# Calculated volume per atom, bulk modulus and Young's modulus of crystals of three elements

Calculations with rev-vdW-DF2 in CP2K 2026.2 gave the volume per atom, bulk modulus and Young's modulus of 8 crystals of three elements, which the table reports. The mean atomic mass follows from the chemical formula and is not a result of the calculations.

| crystal | mean atomic mass (u) | volume per atom (Å³) | bulk modulus (GPa) | Young's modulus (GPa) |
|---|---|---|---|---|
| TaNbP2 (Imm2) | 83.95 | 15.9 | 199 | 288.22 |
| WMo3S8 (P6_3/mmc) | 60.68 | 17.9 | 63 | 104.99 |
| WMoSe4 (P-6m2) | 99.28 | 20.9 | 48 | 80.77 |
| Pb4TeS3 (Pm-3m) | 131.57 | 30.1 | 48 | 68.86 |
| Sn5Te4Se (I4/mmm) | 118.29 | 32.6 | 42 | 67.60 |
| TaCdSe2 (P-6m2) | 112.83 | 23.7 | 44 | 50.22 |
| Sc4GeTe7 (P-3m1) | 95.47 | 29.8 | 33 | 49.30 |
| Mg2AlIn (P2/m) | 47.60 | 22.3 | 42 | 48.71 |

Ordering the crystals by volume per atom shows that the mean atomic mass is generally higher where the volume per atom is larger. The tendency does not hold for Mg2AlIn compared with TaNbP2. Although the volume per atom of Mg2AlIn is larger, at 22.3 Å³ against 15.9 Å³, its mean atomic mass of 47.60 u is lower than the 83.95 u of TaNbP2. The volume per atom ranges from 15.9 Å³ for TaNbP2 to 32.6 Å³ for Sn5Te4Se. The mean volume per atom is 30.8 Å³ among the 3 crystals that contain tellurium and 20.1 Å³ among the others.